This table contains 8 films with (001) faces. Their surface energy and mean nearest-neighbour distance were computed with PBEsol in Quantum ESPRESSO 7.5.

| crystal | crystal structure | film | surface energy (J/m²) | mean nearest-neighbour distance (Å) |
|---|---|---|---|---|
| GaBi(001) | P4/nmm | 9.4 Å | 0.3 | 2.887 |
| PbS(001) | rock salt | 8.9 Å | 0.3 | 2.856 |
| LaBi(001) | rock salt | 19.7 Å | 0.5 | 3.246 |
| CaMgSi(001) | Pnma | 12.4 Å | 1.0 | 2.773 |
| Sc2GaN3(001) | I4/mmm | 6.6 Å | 1.1 | 2.098 |
| Si(001) | I4_1/amd | 12.4 Å | 1.2 | 2.444 |
| In3Ru(001) | P4_2/mnm | 7.2 Å | 1.5 | 2.657 |
| CoNi2Si6(001) | Immm | 22.6 Å | 1.6 | 2.296 |

Crystals with a higher surface energy tend to have a smaller mean nearest-neighbour distance. One departure is seen for In3Ru(001), whose surface energy of 1.5 J/m² is higher than the 1.1 J/m² of Sc2GaN3(001), while its mean nearest-neighbour distance of 2.657 Å is larger than the 2.098 Å of Sc2GaN3(001). The 3 crystals that contain silicon have a mean surface energy of 1.3 J/m², against 0.7 J/m² for the remaining ones.